Table of calculated density and volume per atom for crystals of space group I4mm

For 12 crystals of space group I4mm, the density and volume per atom were calculated with PBE. The calculations were performed with VASP, and the results are collected in the table.

```
crystal     density (g/cm³)  volume per atom (Å³)
TiCu4W3                12.3                  14.4
Hf4Ti3C3N4             10.0                  11.3
InCu2AuSn2              9.2                  20.3
AlCuAg                  7.4                  14.8
ZrHf3Si4S4              7.1                  16.8
VMo2Si5Ge               6.2                  13.7
SrLaInO4                6.1                  15.7
CaIrSi3                 6.0                  17.6
NaLaVO4                 5.2                  12.6
CoNiMoSi6               5.0                  14.0
VCoNiSi6                4.5                  13.7
VMoS5                   2.4                  30.5
```

A systematic dependence of the volume per atom on the density cannot be identified from these data. The density in g/cm³ is calculated as 1.6605 times the ratio of the mean atomic mass, in u, to the volume per atom, in Å³. The volume per atom is largest for VMoS5 (30.5 Å³) and smallest for Hf4Ti3C3N4 (11.3 Å³).

It is known that PBE usually yields slightly larger volumes than measured. The resulting densities are therefore slightly too low. The calculations do not establish that each of these crystals can be made, and several are known only as hypothetical structures.